For 16 crystals of three elements, the net spin moments per atom given below were calculated at the PBE level using SIESTA 5.4.2. Mean atomic mass is included as a quantity fixed by the formula, independent of the calculations.

```json
[
  {"crystal": "CaCrCl5", "structure": "C2/c", "net moment per atom (μB)": 0.429, "mean atomic mass (u)": 38.5},
  {"crystal": "IrSnO4", "structure": "Cmmm", "net moment per atom (μB)": 0.085, "mean atomic mass (u)": 62.5},
  {"crystal": "ZnCo3N", "structure": "Pm-3m", "net moment per atom (μB)": 0.613, "mean atomic mass (u)": 51.2},
  {"crystal": "CaMn2Se4", "structure": "spinel", "net moment per atom (μB)": 1.143, "mean atomic mass (u)": 66.5},
  {"crystal": "Mn2P2O7", "structure": "C2/m", "net moment per atom (μB)": 0.909, "mean atomic mass (u)": 25.8},
  {"crystal": "TiAl2Co", "structure": "R-3m", "net moment per atom (μB)": 0.222, "mean atomic mass (u)": 40.2},
  {"crystal": "Fe8Co7Pt", "structure": "P4/mmm", "net moment per atom (μB)": 2.204, "mean atomic mass (u)": 65.9},
  {"crystal": "Mn2CuIr", "structure": "Pmmm", "net moment per atom (μB)": 0.000, "mean atomic mass (u)": 91.4},
  {"crystal": "LaTiO3", "structure": "R-3", "net moment per atom (μB)": 0.200, "mean atomic mass (u)": 47.0},
  {"crystal": "Fe5NiTe6", "structure": "P-3m1", "net moment per atom (μB)": 0.896, "mean atomic mass (u)": 92.0},
  {"crystal": "NaCrSe2", "structure": "R-3m", "net moment per atom (μB)": 0.750, "mean atomic mass (u)": 58.2},
  {"crystal": "CoNi3O4", "structure": "Cmmm", "net moment per atom (μB)": 1.076, "mean atomic mass (u)": 37.4},
  {"crystal": "VFe2Sn", "structure": "Ama2", "net moment per atom (μB)": 0.983, "mean atomic mass (u)": 70.3},
  {"crystal": "NiAu2Pt", "structure": "P2/m", "net moment per atom (μB)": 0.139, "mean atomic mass (u)": 161.9},
  {"crystal": "CdCo2O3", "structure": "C2/m", "net moment per atom (μB)": 0.000, "mean atomic mass (u)": 46.4},
  {"crystal": "Mn2InAu", "structure": "P4/mmm", "net moment per atom (μB)": 0.000, "mean atomic mass (u)": 105.4}
]
```

For these crystals, mean atomic mass and net spin moment per atom vary largely independently of one another. Mn2CuIr (mean atomic mass 91.4 u, net spin moment per atom 0.000 μB) and Fe5NiTe6 (mean atomic mass 92.0 u, net spin moment per atom 0.896 μB) are nearly matched in the first property and distinct in the second.